**Volume per atom and elastic constant C12 for a set of crystals that contain copper**

Listed: volume per atom and elastic constant C12 of 11 crystals that contain copper, computed with SevenNet-0 in SevenNet.

| crystal | structure | volume per atom (Å³) | C12 (GPa) |
|---|---|---|---|
| NdCuO3 | cubic perovskite | 11.272 | 127.71 |
| CoCu8 | I4/mmm | 11.732 | 101.37 |
| NiCuRh | P3m1 | 12.637 | 159.65 |
| CoCuW2 | P4/mmm | 13.880 | 158.22 |
| CuBiO3 | R-3c | 14.160 | 108.28 |
| BaLa2Cu2O6 | I4/mmm | 14.393 | 72.72 |
| CoCuSbP | P3m1 | 15.732 | 103.40 |
| BeCu3S4 | P-43m | 16.961 | 89.45 |
| ScCu | CsCl type | 17.245 | 84.36 |
| HfZnCu2S4 | I-42m | 20.212 | 66.03 |
| K2GaCuCl6 | Fm-3m | 24.220 | 49.29 |

At 159.65 GPa, the elastic constant C12 of NiCuRh is the highest in the table. The lowest is that of K2GaCuCl6, at 49.29 GPa. A larger volume per atom mostly goes with a lower elastic constant C12 here. Against this trend, the elastic constant C12 of NiCuRh (159.65 GPa) is higher than that of NdCuO3 (127.71 GPa), even though the volume per atom of NiCuRh (12.637 Å³) is larger than that of NdCuO3 (11.272 Å³).